Crystals of three elements, density and mean nearest-neighbour distance

Table of density and mean nearest-neighbour distance, calculated with PET-OMat-S+D3(BJ) in UPET, covering 12 crystals of three elements. Unlike the other columns, the mean atomic mass follows from the formula alone.

\begin{tabular}{lrrr}
\hline
crystal & mean atomic mass (u) & density (g/cm³) & mean nearest-neighbour distance (Å) \\
\hline
ZrSiC2 (P6\_3mc) & 35.8 & 4.5 & 1.98 \\
BeSiN2 (I-42d) & 16.3 & 3.3 & 1.75 \\
Zr2Al2O7 (C2/m) & 31.7 & 4.2 & 1.82 \\
SrMg2P2 (P-3m1) & 39.6 & 2.9 & 2.68 \\
SiGe3O8 (P2/m) & 31.2 & 5.7 & 1.85 \\
Al4SeS3 (P-3m1) & 35.4 & 2.6 & 2.35 \\
Hf3SiO8 (P2/m) & 57.6 & 8.4 & 1.95 \\
TaFeSb (half-Heusler) & 119.5 & 11.6 & 2.55 \\
HfSiO4 (I4\_1/amd) & 45.1 & 6.9 & 1.71 \\
Bi2TeSe2 (C2/m) & 140.7 & 7.8 & 2.94 \\
SnSeS (Pm) & 76.6 & 5.2 & 2.63 \\
Cd6Se5S (P3m1) & 91.8 & 5.4 & 2.62 \\
\hline
\end{tabular}

Bi2TeSe2 has the largest mean nearest-neighbour distance, at 2.94 Å. HfSiO4 has the smallest, at 1.71 Å. There is a general tendency here for a higher mean atomic mass to go with a larger mean nearest-neighbour distance. Against the trend, TaFeSb has a mean nearest-neighbour distance of 2.55 Å, smaller than the 2.68 Å of SrMg2P2, even though its mean atomic mass of 119.5 u is higher than the 39.6 u of SrMg2P2.